In this example we computed the formation energy, Debye temperature and elastic constant C12 of 6 crystals that contain zinc. Every calculation used r2SCAN and was run in GPAW.

```
crystal           formation energy (eV/atom)  elastic Debye temperature (K)  C12 (GPa)
ZnO (rock salt)                        -1.52                          500.9        161
ZnS (wurtzite)                         -1.01                          364.0         60
Zn4TeSe3 (P-43m)                       -0.76                          267.7         49
LaZn (CsCl type)                       -0.33                          226.2         38
LiZn (Fd-3m)                           -0.20                          362.3         36
Zn3HgTe4 (P3m1)                        -0.46                          196.9         34
```

Looking down the formation energy column, we found the largest value for LiZn (-0.20 eV/atom) and the smallest for ZnO (-1.52 eV/atom). As a rule, a higher formation energy went along with a lower elastic constant C12 in this table. The rule was a tendency, and it had exceptions. Not all crystals followed this. Compared with Zn3HgTe4, LaZn had a higher formation energy, -0.33 eV/atom against -0.46 eV/atom, and still a higher elastic constant C12, 38 GPa against 34 GPa.